Survey of films with (110) faces: minimum direct gap and electron affinity

Below are 6 films with (110) faces with their minimum direct gap and electron affinity. Every value comes from an MS2 calculation in GPAW. Before these calculations, all structures were relaxed with a different method, r2SCAN.

```
crystal       crystal structure              film  minimum direct gap (eV)  electron affinity (eV)
LiCl(110)             rock salt             7.2 Å                      5.7                     1.4
Li2Se(110)         antifluorite             8.5 Å                      3.7                     1.7
AlN(110)            zinc blende             7.7 Å                      3.0                     2.9
LiGaSe2(110)              I-42d            10.4 Å                      2.8                     3.4
SnC(110)            zinc blende  10.8 Å, H-capped                      1.7                     3.0
TiRhAs(110)        half-Heusler             4.1 Å                      0.5                     3.8
```

As a rule, though not without exceptions, a larger electron affinity goes with a smaller minimum direct gap in this table. The tendency does not hold for LiGaSe2(110) and SnC(110). The electron affinity of LiGaSe2(110) is larger (3.4 eV against 3.0 eV), but its minimum direct gap is larger (2.8 eV against 1.7 eV). Averaged over the 3 crystals that contain lithium, the minimum direct gap is 4.1 eV. For the remaining crystals it is 1.7 eV.